### Minimum direct gaps in crystals that contain lanthanum

For 8 crystals that contain lanthanum, minimum direct gaps were calculated with r2SCAN+rVV10, using VASP 6.6.1. The table gives the results. All crystals were relaxed with PBE first. Unlike the other columns, the mean atomic mass needs no calculation. The formula fixes it.

| crystal | structure | minimum direct gap (eV) | mean atomic mass (u) |
|---|---|---|---|
| La2TiSnO6 | R-3 | 1.530 | 54 |
| LaLuO3 | cubic perovskite | 2.768 | 72 |
| La2ScAlO6 | R-3 | 4.923 | 45 |
| LaScO3 | I4/mcm | 3.716 | 46 |
| LaSbO3 | P2_1/m | 2.296 | 62 |
| La5ScO9 | P3m1 | 3.696 | 59 |
| LaScO3 | Pnma | 4.495 | 46 |
| LaY2ScO6 | R3 | 4.914 | 46 |

Mean atomic mass and minimum direct gap tend to move in opposite directions. A higher mean atomic mass usually comes with a smaller minimum direct gap. The tendency does not always hold. For LaLuO3, the mean atomic mass is higher than for La2TiSnO6 (72 u against 54 u), and still its minimum direct gap is larger (2.768 eV against 1.530 eV). Mean minimum direct gap: 4.349 eV for the 5 crystals that contain scandium, 2.198 eV for the others. The minimum direct gap ranges from 1.530 eV for La2TiSnO6 to 4.923 eV for La2ScAlO6.